Calculated minimum direct gap, electron affinity, surface energy and mean nearest-neighbour distance across films that contain copper

The table below lists the minimum direct gap, electron affinity, surface energy and mean nearest-neighbour distance of 8 films that contain copper, all calculated with r2SCAN in the unnamed plane-wave code.

\begin{tabular}{lrrrrrr}
\hline
crystal & crystal structure & film & minimum direct gap (eV) & electron affinity (eV) & surface energy (J/m²) & mean nearest-neighbour distance (Å) \\
\hline
LaInCu2O4(010) & C2/m & 5.5 Å & 1.38 & 2.63 & 0.815 & 1.901 \\
Al2CuAsSe2(100) & I-4m2 & 3.9 Å & 1.22 & 3.68 & 0.519 & 2.359 \\
Cu2SiSe3(010) & Cc & 17.4 Å & 0.92 & 4.66 & 0.386 & 2.308 \\
ScIn2Cu3O6(010) & C2/m & 14.8 Å & 0.84 & 3.44 & 1.069 & 1.898 \\
Cu2O(111) & Pn-3m & 12.2 Å & 0.67 & 4.08 & 0.982 & 1.833 \\
GaCuO2(100) & Pna2\_1 & 5.3 Å & 0.66 & 4.01 & 0.657 & 1.872 \\
Sr2ZnCu2S2O2(100) & I4/mmm & 6.0 Å & 0.65 & 3.10 & 0.891 & 2.240 \\
CuAsS(100) & Pnma & 11.3 Å & 0.40 & 4.12 & 0.462 & 2.247 \\
\hline
\end{tabular}

There is a general tendency for the surface energy to be lower in crystals whose mean nearest-neighbour distance is larger. Exceptions exist. For Sr2ZnCu2S2O2(100), the mean nearest-neighbour distance is 2.240 Å and the surface energy 0.891 J/m², for GaCuO2(100) they are 1.872 Å and 0.657 J/m², so the mean nearest-neighbour distance of Sr2ZnCu2S2O2(100) is larger while its surface energy is higher. The highest surface energy in the table belongs to ScIn2Cu3O6(010) (1.069 J/m²). The lowest surface energy belongs to Cu2SiSe3(010) (0.386 J/m²).